Listed below are 14 films that contain zinc with their mean nearest-neighbour distance, ionisation energy, surface energy and band gap, all calculated with r2SCAN using VASP 6.6.1.

```
crystal            crystal structure    film  mean nearest-neighbour distance (Å)  ionisation energy (eV)  surface energy (J/m²)  band gap (eV)
ZnSnO3(0001)                     R-3   4.7 Å                                1.930                   6.852                   0.55            3.1
Zn2TeSe(11-20)                  P3m1   6.3 Å                                2.452                   5.893                   0.30            2.6
Zn4HgTe5(11-20)                  R3m   8.7 Å                                2.622                   5.398                   0.25            1.8
ZnPbS2(11-20)                    R3m   5.8 Å                                2.396                   5.545                   0.36            2.1
MgZn3Cd2S6(10-10)               P31m  17.6 Å                                2.357                   6.370                   0.41            2.6
ZnHgSeS(11-20)                  P3m1   8.1 Å                                2.373                   6.094                   0.26            1.7
ZnCdTe2(100)                  Pmn2_1   9.0 Å                                2.652                   5.645                   0.23            2.3
ZnSe(10-10)                 wurtzite  10.4 Å                                2.398                   5.925                   0.38            2.2
ZnCd4Te5(11-20)                  R3m   4.5 Å                                2.708                   5.645                   0.22            2.4
Zn5SeS4(100)                    Imm2   7.7 Å                                2.288                   6.248                   0.51            2.9
Mg3ZnCd2Te6(010)                  Cm  20.4 Å                                2.729                   5.757                   0.34            2.1
ZnSiAsP(010)                      Cc   7.7 Å                                2.294                   5.539                   0.87            0.9
MnZnS2(11-20)                   P3m1   5.8 Å                                2.305                   5.422                   0.55            1.5
ZnHgS2(11-20)                    R3m   5.9 Å                                2.328                   6.075                   0.35            1.9
```

The values of band gap span from 3.1 eV for ZnSnO3(0001) down to 0.9 eV for ZnSiAsP(010). In general, the ionisation energy is higher where the band gap is larger. An exception appears when ZnCdTe2(100) is compared with ZnHgSeS(11-20). With a band gap of 2.3 eV against 1.7 eV, ZnCdTe2(100) has the larger band gap, while its ionisation energy (5.645 eV) is lower than that of ZnHgSeS(11-20) (6.094 eV). The tendency likewise fails for ZnCd4Te5(11-20) and ZnHgS2(11-20). With 2.4 eV, ZnCd4Te5(11-20) exceeds ZnHgS2(11-20) (1.9 eV) in band gap, yet the ionisation energy of ZnCd4Te5(11-20) (5.645 eV) is lower than that of ZnHgS2(11-20) (6.075 eV).